We consider here 9 crystals of space group Amm2 that contain boron, whose minimum optical phonon frequency and bulk modulus were computed with PET-OMat-S in UPET and are listed in the table that follows.

| crystal | min. optical phonon at Γ (cm⁻¹) | bulk modulus (GPa) |
|---|---|---|
| AlB3N4 | 307.16 | 296 |
| TiCrMo2B4 | 194.90 | 259 |
| CoCuBC | 164.27 | 205 |
| FePtB2 | 141.22 | 232 |
| Fe3Co5B4 | 138.96 | 242 |
| AlB3P4 | 123.45 | 123 |
| AlB3As4 | 87.00 | 103 |
| Ti3Ga2Cu3B | 54.52 | 119 |
| AlB3Sb4 | 51.92 | 74 |

Of the crystals in the table, AlB3N4 has the highest minimum optical phonon frequency, at 307.16 cm⁻¹, and AlB3Sb4 the lowest, at 51.92 cm⁻¹. On the whole, crystals with a higher minimum optical phonon frequency also have a higher bulk modulus, though the tendency is not without exceptions. The tendency does not hold for CoCuBC and Fe3Co5B4. Although the minimum optical phonon frequency of CoCuBC is higher (164.27 cm⁻¹ as against 138.96 cm⁻¹), its bulk modulus of 205 GPa is lower than the 242 GPa of Fe3Co5B4.